Bromine-doped crystals compared by maximum gap near the Fermi level, distance to the site's neighbours and substitution energy

The table lists the maximum gap near the Fermi level, distance to the site's neighbours and substitution energy of 15 bromine-doped crystals, all calculated with r2SCAN+D3(BJ) in the unnamed plane-wave code.

\begin{tabular}{lrrrrr}
\hline
crystal & crystal structure & defect & max. gap near the Fermi level (eV) & mean distance to neighbours (Å) & substitution energy (eV) \\
\hline
CuCSN & R3m & Br-doped, cell of 32 atoms & 1.22 & 1.78 & 3.440 \\
BeCl2 & Ibam & Br-doped, cell of 30 atoms & 6.78 & 2.18 & 0.548 \\
Zn2In2S5 & R3m & Br-doped, cell of 36 atoms & 0.45 & 2.42 & 0.763 \\
LiNbO3 & R3c & Br-doped, cell of 40 atoms & 3.01 & 2.51 & 5.020 \\
GeS2 & P4\_2/nmc & Br-doped, cell of 24 atoms & 1.04 & 2.57 & 1.125 \\
ZnS & R3m & Br-doped, cell of 30 atoms & 2.56 & 2.63 & 2.591 \\
WMoS4 & P-3m1 & Br-doped, cell of 48 atoms & 0.68 & 2.64 & 2.066 \\
Mo2Te3Se & P3m1 & Br-doped, cell of 24 atoms & 0.54 & 2.66 & 0.841 \\
As2S3 & P2\_1/c & Br-doped, cell of 40 atoms & 1.31 & 2.78 & 0.822 \\
Sc2S3 & Fddd & Br-doped, cell of 40 atoms & 1.36 & 2.79 & 0.380 \\
Mg2Cd3Te3Se2 & Cm & Br-doped, cell of 30 atoms & 1.53 & 2.87 & 0.583 \\
CaCl2 & R-3m & Br-doped, cell of 48 atoms & 5.66 & 2.88 & 0.443 \\
SnSeS & P3m1 & Br-doped, cell of 27 atoms & 1.25 & 2.90 & 0.008 \\
In2S3 & R-3c & Br-doped, cell of 30 atoms & 0.92 & 2.94 & 0.528 \\
BiSbTeSe2 & R3m & Br-doped, cell of 35 atoms & 0.64 & 3.07 & -0.038 \\
\hline
\end{tabular}

The substitution energy and the distance to the site's neighbours mostly move in opposite directions in this table. Br-doped WMoS4 and Br-doped BeCl2 break the tendency. The substitution energy is higher for Br-doped WMoS4 (2.066 eV, against 0.548 eV), while the distance to the site's neighbours is larger for Br-doped WMoS4 (2.64 Å, against 2.18 Å). Splitting the table, we find a mean substitution energy of 0.348 eV among the 4 crystals that contain selenium and 1.611 eV among the remaining ones.